Calculations with LDA in GPAW give the densities of states near the Fermi level for the 10 crystals that contain titanium in the table below. The crystal structures used here had been relaxed beforehand with r2SCAN. The mean atomic mass is not a result of the calculations. It follows directly from the formula of each crystal.

| crystal | DOS within 0.2 eV of the Fermi level (states/eV per atom) | mean atomic mass (u) |
|---|---|---|
| TiAu4 (I4/m) | 0.71 | 167.1 |
| TiAlPt4 (F-43m) | 0.73 | 142.5 |
| TiTa2MoSi4 (Pmm2) | 0.45 | 77.3 |
| ZrTiSe4 (R-3m) | 0.54 | 75.8 |
| HfTiCN (P3m1) | 0.39 | 63.1 |
| ZrTiSiGe (Pmm2) | 0.51 | 60.0 |
| Ti3WSi4 (Pmm2) | 0.53 | 55.0 |
| HfTiVN3 (P3m1) | 0.50 | 53.2 |
| Ti5Si3Ge2 (P2/m) | 0.58 | 46.9 |
| TiAl2 (Pmmn) | 0.73 | 33.9 |

For these crystals, the mean atomic mass does not rise or fall in any regular way with the density of states near the Fermi level.